Calculated with PBEsol in VASP 6.6.1, the maximum zone-centre phonon frequency without LO shift, Young's modulus and Grüneisen parameter of 15 crystals that contain zinc are set out below.

```
crystal             max. phonon at Γ, no LO shift (cm⁻¹)  Young's modulus (GPa)  Grüneisen parameter at 300 K
Zn3CdSe4 (P-43m)                                  209.95                   63.0                         0.747
ZnCO3 (R-3c)                                     1404.26                  145.5                         1.460
CaZnAsF (P4/nmm)                                  307.56                   85.5                         1.466
MgZnGe2O6 (R3)                                    681.05                  211.9                         1.363
ZnGeO3 (R-3)                                      675.91                  152.9                         1.467
ZrZn (CsCl type)                                  180.05                  130.8                         1.489
Zn3CdSe4 (Cm)                                     215.69                   61.9                         0.655
ZnBeTe2 (P-4m2)                                   471.70                   77.2                         0.879
Zn4Te3Se (P-4m2)                                  209.44                   64.4                         0.870
ZnSiAs2 (I-42d)                                   390.16                  111.1                         0.706
ZnCd3Se4 (P-43m)                                  197.74                   48.9                         0.560
Zn2CdTeS2 (P3m1)                                  319.23                   62.4                         0.730
ZnCd3S4 (P-4m2)                                   303.00                   55.1                         0.566
ZnCu2GeSe4 (I-42m)                                260.86                   75.2                         0.899
ZnPdF6 (R-3)                                      576.00                   66.4                         0.706
```

The highest Young's modulus in the table belongs to MgZnGe2O6, at 211.9 GPa, and the lowest to ZnCd3Se4, at 48.9 GPa. Where the Grüneisen parameter is larger, the Young's modulus is generally higher too.

Zn4Te3Se is an exception: its Grüneisen parameter is larger than that of ZnSiAs2 (0.870 against 0.706), yet its Young's modulus is lower (64.4 GPa against 111.1 GPa). The comparison of ZrZn with MgZnGe2O6 gives a further exception. The Grüneisen parameter is 1.489 for ZrZn and 1.363 for MgZnGe2O6, so ZrZn has the larger Grüneisen parameter, yet its Young's modulus of 130.8 GPa is lower than the value of 211.9 GPa for MgZnGe2O6. The calculations do not indicate whether all the crystals can be prepared, and some have so far existed only on paper.